# Calculated band gap and electron affinity of films with (001) faces

We computed the band gap and electron affinity of 14 films with (001) faces at the HSE06@PBE level in GPAW, and the table gathers the values. Structural relaxation was carried out separately, with PBE, ahead of these calculations.

```
crystal	crystal structure	film	band gap (eV)	electron affinity (eV)
Si2Ge(001)	C2/m	22.5 Å, H-capped	1.165	3.5
BaAg2SnSe4(001)	I222	4.3 Å	2.500	3.8
CsBSe3(001)	P2_1/c	6.1 Å	2.533	2.6
SiGe(001)	Pmma	16.8 Å, H-capped	1.424	3.5
AgCl(001)	rock salt	11.2 Å	2.595	4.2
NbInO4(001)	P2/c	10.4 Å	4.308	3.7
YN(001)	rock salt	7.4 Å	1.475	2.4
KI(001)	rock salt	18.0 Å	4.787	1.6
SiO2(001)	P4_32_12	7.1 Å	5.426	4.1
ZnO(001)	rock salt	8.7 Å	2.345	4.3
TaNO(001)	P2_1/c	7.7 Å	3.170	4.4
RbF(001)	rock salt	17.2 Å	6.772	0.7
NaSb(001)	P2_1/c	11.2 Å	1.307	2.5
PbF2(001)	Pnma	11.7 Å	5.653	2.0
```

In this table, the band gap shows no clear dependence on the electron affinity. Averaged over the 4 crystals that contain oxygen, the electron affinity is 4.1 eV. For the remaining crystals it is 2.7 eV. TaNO(001) has the largest electron affinity in the table, at 4.4 eV, and RbF(001) has the smallest electron affinity, at 0.7 eV.